**Progress table: change in volume per atom, substitution energy and distance to the site's neighbours of arsenic-doped crystals**

In this round I calculated change in volume per atom, substitution energy and distance to the site's neighbours for 19 arsenic-doped crystals using Quantum ESPRESSO with PBE, and I list the values here.

| crystal | crystal structure | defect | change in volume (%) | substitution energy (eV) | mean distance to neighbours (Å) |
|---|---|---|---|---|---|
| SiC | R-3m | As-doped, cell of 28 atoms | 0.45 | 1.9 | 2.00 |
| GaN | wurtzite | As-doped, cell of 36 atoms | 4.44 | 2.9 | 2.29 |
| TiSiC2 | P6_3mc | As-doped, cell of 32 atoms | 4.21 | 2.5 | 2.34 |
| Si4Ge3C | P-43m | As-doped, cell of 32 atoms | 0.04 | 0.0 | 2.43 |
| Ti4GeC3 | P-43m | As-doped, cell of 32 atoms | −0.02 | −1.8 | 2.44 |
| Si3Ge | P3 | As-doped, cell of 36 atoms | 0.03 | 0.4 | 2.48 |
| PdSe2 | Pa-3 | As-doped, cell of 24 atoms | −0.51 | −0.3 | 2.54 |
| CaPd2Ge2 | I4/mmm | As-doped, cell of 25 atoms | 0.02 | −0.1 | 2.56 |
| Ti2Pt2SiGe | P-4m2 | As-doped, cell of 24 atoms | 0.25 | 0.8 | 2.61 |
| Li2Se | antifluorite | As-doped, cell of 48 atoms | 0.26 | 3.0 | 2.62 |
| PdPtSi2 | P4mm | As-doped, cell of 32 atoms | 1.27 | 1.1 | 2.62 |
| KNbSe2 | P6_3/mmc | As-doped, −2% biaxial strain in the (0001) plane, cell of 32 atoms | 0.23 | 1.3 | 2.62 |
| Cd3HgTe4 | R3m | As-doped, cell of 32 atoms | −1.55 | 1.4 | 2.64 |
| SrLi2HfGe2 | P-62m | As-doped, cell of 36 atoms | 0.06 | −0.9 | 2.64 |
| W2MoSi6 | Immm | As-doped, cell of 27 atoms | 1.02 | 1.3 | 2.67 |
| W3MoSi8 | P2/m | As-doped, cell of 24 atoms | 1.10 | 1.3 | 2.67 |
| In2TeC | R3m | As-doped, cell of 28 atoms | 4.16 | −2.8 | 2.75 |
| LaHO | P4/nmm | As-doped, cell of 24 atoms | 8.02 | 6.8 | 2.80 |
| Ti3Sb | Pm-3n | As-doped, cell of 32 atoms | −1.26 | −0.4 | 2.81 |

As-doped Ti3Sb comes out with the largest distance to the site's neighbours in the table, 2.81 Å, while the smallest distance to the site's neighbours, 2.00 Å, belongs to As-doped SiC. In this table, the distance to the site's neighbours and the substitution energy show no clear connection. As-doped LaHO and As-doped Ti3Sb have nearly the same distance to the site's neighbours (2.80 Å and 2.81 Å), yet their substitution energy differs clearly, at 6.8 eV against −0.4 eV. For the 5 entries that contain carbon, I get a mean distance to the site's neighbours of 2.39 Å. The other crystals give a mean of 2.61 Å. The defect energies are for atoms exchanged with the pure elements, and all defects are neutral.